## Computed formation energy, density, volume per atom and band gap for crystals of space group C2/m that contain sulfur

The values in this table come from r2SCAN calculations in VASP 6.6.1 and cover the formation energy, density, volume per atom and band gap of 8 crystals of space group C2/m that contain sulfur.

| crystal | formation energy (eV/atom) | density (g/cm³) | volume per atom (Å³) | band gap (eV) |
|---|---|---|---|---|
| ZrWSn2Se4S4 | -0.71 | 5.222 | 25.350 | 0.00 |
| Sn4Te2SeS | -0.32 | 6.074 | 28.741 | 0.00 |
| HfTi3S8 | -1.47 | 4.040 | 19.815 | 0.00 |
| Pb5SeS4 | -0.67 | 7.587 | 27.210 | 0.70 |
| Li2YScS4 | -2.09 | 2.997 | 19.113 | 2.07 |
| Mg4Te2SeS | -1.21 | 4.274 | 22.505 | 0.96 |
| Sn8Se5S3 | -0.40 | 5.714 | 26.168 | 0.00 |
| Sn5PbS6 | -0.44 | 5.533 | 24.836 | 0.00 |

Pb5SeS4 has the highest density in the table, at 7.587 g/cm³, and Li2YScS4 the lowest, at 2.997 g/cm³. Where the volume per atom is larger, the density is mostly higher too. The tendency does not hold between ZrWSn2Se4S4 and Sn5PbS6: the volume per atom is 25.350 Å³ for ZrWSn2Se4S4 and 24.836 Å³ for Sn5PbS6, but the density is 5.222 g/cm³ for ZrWSn2Se4S4 and 5.533 g/cm³ for Sn5PbS6, so ZrWSn2Se4S4 has the lower density. To obtain the density in g/cm³, the report divides the mean atomic mass in u by the volume per atom in Å³ and multiplies the result by 1.6605.